For 13 crystals of space group Pm-3m, the table gives the volume per atom and density as calculated with PBE in the unnamed plane-wave code. Only the mean atomic mass comes from the formula. It is not an outcome of the calculations.

| crystal | volume per atom (Å³) | mean atomic mass (u) | density (g/cm³) |
|---|---|---|---|
| ZnO | 11.54 | 41 | 5.86 |
| Mn | 11.96 | 55 | 7.62 |
| WC4 | 13.66 | 46 | 5.64 |
| Mo3P4 | 16.04 | 59 | 6.09 |
| Ge2F3 | 17.09 | 40 | 3.93 |
| ZrGa3Ag | 22.61 | 82 | 6.00 |
| Sc4Ta | 23.07 | 72 | 5.19 |
| CdBi3O | 25.34 | 151 | 9.90 |
| Sr3O2 | 25.50 | 59 | 3.84 |
| Mg2Zr3 | 26.71 | 64 | 4.01 |
| Ag4Sn | 28.07 | 110 | 6.51 |
| Ag2I3 | 37.28 | 119 | 5.31 |
| Sn4Te | 39.91 | 120 | 5.01 |

The volume per atom and the mean atomic mass mostly rise together: crystals with a larger volume per atom usually show a higher mean atomic mass. Ge2F3 and Mn go against this tendency: Ge2F3 has the larger volume per atom of the two (17.09 Å³ against 11.96 Å³), yet its mean atomic mass, 40 u, is lower than that of Mn, 55 u. Averaged over the 3 crystals that contain silver, the volume per atom is 29.32 Å³. Over the remaining crystals it is 21.08 Å³. The volume per atom ranges from 11.54 Å³ for ZnO to 39.91 Å³ for Sn4Te.